### Change in volume per atom and distance to the site's neighbours for a set of point defects in crystals that contain aluminium

Below you will find 12 point defects in crystals that contain aluminium with their change in volume per atom and distance to the site's neighbours, all of them computed with PET-OMat-S in UPET.

```
crystal     crystal structure                                             defect  change in volume (%)  mean distance to neighbours (Å)
NbAl10Mo                  R-3                                            2.5% Zn                  0.04                           2.8281
Al3Sb2P                 I-4m2                         Ge-doped, cell of 30 atoms                  1.14                           2.5280
AlGa3PN3                 P3m1                                           8.33% Si                 −0.51                           1.8528
Al3Ru2                 I4/mmm                         Ge-doped, cell of 25 atoms                  0.12                           2.7980
Y3Al2InN6                P31m                                            8.33% O                 −0.18                           2.2070
V3Al3C4O4                  Pm                                            12.5% F                  0.36                           2.0530
YAlO3                    Pnma                         Zn-doped, cell of 40 atoms                  2.21                           2.0747
Al2CoAg                P4/mmm  6.25% Ge, −2.4% biaxial strain in the (001) plane                  0.85                           2.4429
Al4NiCu2Ru               Cmmm                                             25% Pd                  1.28                           2.7574
YSc2Al2N5                R-3m                                              20% C                  2.59                           2.2467
LiAlSi                 P4/nmm                                           12.5% Cd                  1.88                           2.8801
Al2SbAs                 P-4m2                                             25% Hg                  3.59                           2.7829
```

Knowing the change in volume per atom of one of these crystals doesn't tell you much about its distance to the site's neighbours.